This table gives the maximum zone-centre phonon frequency without LO shift, minimum optical phonon frequency and density of 18 crystals of space group Cmcm. The figures were calculated, using PET-OMAD-S within UPET. The column of mean atomic masses needs no calculation, since it comes straight from the formula.

```
crystal,"max. phonon at Γ, no LO shift (cm⁻¹)",min. optical phonon at Γ (cm⁻¹),density (g/cm³),mean atomic mass (u)
LaPt,114.7,55.8,11.2,167.0
HfPd,177.2,90.3,13.1,142.5
InI,87.9,30.4,5.8,120.9
BaGe,185.0,61.3,5.5,105.0
VPb3N3,708.1,-129.4,9.3,102.1
BaSi,352.2,62.7,4.5,82.7
HfSi2,438.3,115.2,8.2,78.2
Li2RuSb2,326.8,19.8,5.7,71.7
Zr2HfN3,529.3,129.7,9.6,67.2
NbSi,426.1,154.8,6.6,60.5
YSi,350.3,148.4,4.6,58.5
CaGa,209.6,106.1,3.6,54.9
MoB,668.4,214.9,8.7,53.4
K2LiSb,444.4,58.3,2.5,51.7
TiNb2N3,695.6,167.8,7.6,45.9
VB,779.1,285.1,5.8,30.9
LiTi2N3,795.3,204.1,3.7,24.1
VAlO4,970.5,191.6,3.6,23.7
```

The mean atomic mass and the maximum zone-centre phonon frequency without LO shift tend to move in opposite directions: a higher mean atomic mass mostly goes with a lower maximum zone-centre phonon frequency without LO shift. The trend does not hold for VPb3N3 and CaGa. Although the mean atomic mass of VPb3N3 is higher (102.1 u against 54.9 u), its maximum zone-centre phonon frequency without LO shift of 708.1 cm⁻¹ is higher than the 209.6 cm⁻¹ of CaGa. Of the crystals listed, VAlO4 has the highest maximum zone-centre phonon frequency without LO shift (970.5 cm⁻¹) and InI the lowest (87.9 cm⁻¹). The phonon frequencies are listed below. Bear in mind that a negative value represents an imaginary frequency, so a structure with one is not stable in this form.